## Survey of band gaps across crystals of space group Fd-3m that contain oxygen

This table gives the band gaps of 8 crystals of space group Fd-3m that contain oxygen. The values are results of calculations with LDA in VASP. The crystal structures had been relaxed beforehand with r2SCAN. The mean atomic mass is not a result of the calculations. It follows directly from the formula.

```json
[
  {"crystal": "Y2Zr2O7", "mean atomic mass (u)": 42.9, "band gap (eV)": 2.78},
  {"crystal": "La2Ti2O7", "mean atomic mass (u)": 44.1, "band gap (eV)": 2.75},
  {"crystal": "Lu2Hf2O7", "mean atomic mass (u)": 74.4, "band gap (eV)": 2.55},
  {"crystal": "Lu2Ti2O7", "mean atomic mass (u)": 50.7, "band gap (eV)": 2.52},
  {"crystal": "Lu2Zr2O7", "mean atomic mass (u)": 58.6, "band gap (eV)": 2.21},
  {"crystal": "CsTe2O6", "mean atomic mass (u)": 53.8, "band gap (eV)": 0.00},
  {"crystal": "CsS2O6", "mean atomic mass (u)": 32.6, "band gap (eV)": 0.00},
  {"crystal": "CsSe2O6", "mean atomic mass (u)": 43.0, "band gap (eV)": 0.00}
]
```

For these crystals, the mean atomic mass and the band gap appear to be unrelated. In the series Lu2Ti2O7 2.52 eV, Lu2Zr2O7 2.21 eV, Lu2Hf2O7 2.55 eV, one element is replaced by the next one down its group. The band gap neither rises nor falls all the way. Take Y2Zr2O7, with a mean atomic mass of 42.9 u, and CsSe2O6, with 43.0 u. The two are close. The band gap, at 2.78 eV and 0.00 eV, is not.